## Computed change in volume per atom, distance to the site's neighbours, maximum atomic spin moment and gap between filled and empty levels, nitrogen-doped crystals

I ran PBEsol calculations in the unnamed plane-wave code for 8 nitrogen-doped crystals and collected their change in volume per atom, distance to the site's neighbours, maximum atomic spin moment and gap between filled and empty levels in the table below.

| crystal | crystal structure | defect | change in volume (%) | mean distance to neighbours (Å) | max. spin moment of an atom (μB) | gap between filled and empty levels (eV) |
|---|---|---|---|---|---|---|
| ZnO | wurtzite | N-doped, cell of 36 atoms | −0.1 | 1.93 | 0.254 | 0.0 |
| GaCuW2O8 | P2 | N-doped, cell of 24 atoms | 0.1 | 1.91 | 0.383 | 0.0 |
| Mg4ZnO5 | Immm | N-doped, cell of 50 atoms | 0.3 | 2.11 | 0.380 | 0.1 |
| MgZn3O4 | Cm | N-doped, −2.4% biaxial strain in the (11-20) plane, cell of 32 atoms | 0.6 | 1.98 | 0.460 | 0.1 |
| HfTiO4 | P2_1/m | N-doped, cell of 24 atoms | 0.1 | 2.12 | 0.535 | 0.4 |
| ZnSiO3 | Imm2 | N-doped, cell of 50 atoms | 0.3 | 1.95 | 0.468 | 0.7 |
| LuScSi2O7 | C2 | N-doped, cell of 33 atoms | 0.5 | 1.70 | 0.460 | 0.7 |
| MgSc2GeO6 | P2_1/c | N-doped, cell of 40 atoms | 0.8 | 2.11 | 0.553 | 0.9 |

As a rule in this table, a larger gap between filled and empty levels goes together with a larger maximum atomic spin moment. N-doped LuScSi2O7 and N-doped HfTiO4 go against this. N-doped LuScSi2O7 has the larger gap between filled and empty levels of the two, 0.7 eV compared with 0.4 eV, but its maximum atomic spin moment, 0.460 μB, is smaller than the 0.535 μB of N-doped HfTiO4.